# Density and volume per atom of crystals that contain selenium

With PBE in VASP 6.6.1, the density and volume per atom were calculated for 9 crystals that contain selenium. The table collects the results. Of the listed quantities, only the mean atomic mass is not a calculated result, since the formula fixes it.

| crystal | density (g/cm³) | volume per atom (Å³) | mean atomic mass (u) |
|---|---|---|---|
| Ca4Se3SO12 (Pm) | 3.470 | 14.867 | 31 |
| ZnBe3Se2S2 (I4/mmm) | 4.364 | 14.959 | 39 |
| CrSeO6 (Pmma) | 2.974 | 15.838 | 28 |
| Mg2GeSe3 (P-3m1) | 4.566 | 21.707 | 60 |
| FeCu2SnSe4 (Fmm2) | 5.438 | 23.569 | 77 |
| HfTiSe4 (I-4m2) | 5.954 | 25.206 | 90 |
| NaSe2N (Imm2) | 2.788 | 29.024 | 49 |
| Pb6Se5S (P2/m) | 7.824 | 29.537 | 139 |
| Cd5Hg5Se8S2 (Cm) | 6.351 | 29.557 | 113 |

At the top end of the volume per atom range stands Cd5Hg5Se8S2 with 29.557 Å³. The bottom end is Ca4Se3SO12 with 14.867 Å³. Sorting by mean atomic mass brings out a trend: the volume per atom is mostly larger where the mean atomic mass is higher, even if not in every case. For FeCu2SnSe4 and NaSe2N the tendency is reversed: mean atomic mass 77 u against 49 u, volume per atom 23.569 Å³ against 29.024 Å³, so FeCu2SnSe4 has the higher mean atomic mass but the smaller volume per atom.